Calculated effective electron mass and band gap of crystals of four elements

We consider 6 crystals of four elements. Their effective electron mass and band gap, given in the table, are results of PBE calculations carried out in CP2K. All structures entered the calculations in the form obtained from an earlier relaxation with PBEsol. The mean atomic mass is given for reference. It is determined by the formula rather than by the calculations.

| crystal | structure | electron mass (mₑ) | band gap (eV) | mean atomic mass (u) |
|---|---|---|---|---|
| Ca3AsPO8 | R3m | 0.5 | 4.3 | 27 |
| AlGaBN3 | P3m1 | 0.4 | 2.8 | 25 |
| Al4GaInN6 | P3m1 | 0.3 | 1.5 | 31 |
| Al5SbAsP3 | Pm | 0.3 | 0.7 | 42 |
| Al2GaInO6 | Pm | 0.3 | 2.6 | 33 |
| KNaMg2As2 | P4mm | 0.1 | 0.9 | 43 |

Among these crystals, Ca3AsPO8 has the largest band gap and Al5SbAsP3 the smallest. A larger band gap is generally accompanied by a lower mean atomic mass in this table. One exception is Ca3AsPO8. Its band gap of 4.3 eV exceeds the 2.8 eV of AlGaBN3, while its mean atomic mass, at 27 u, is higher than that of AlGaBN3, at 25 u.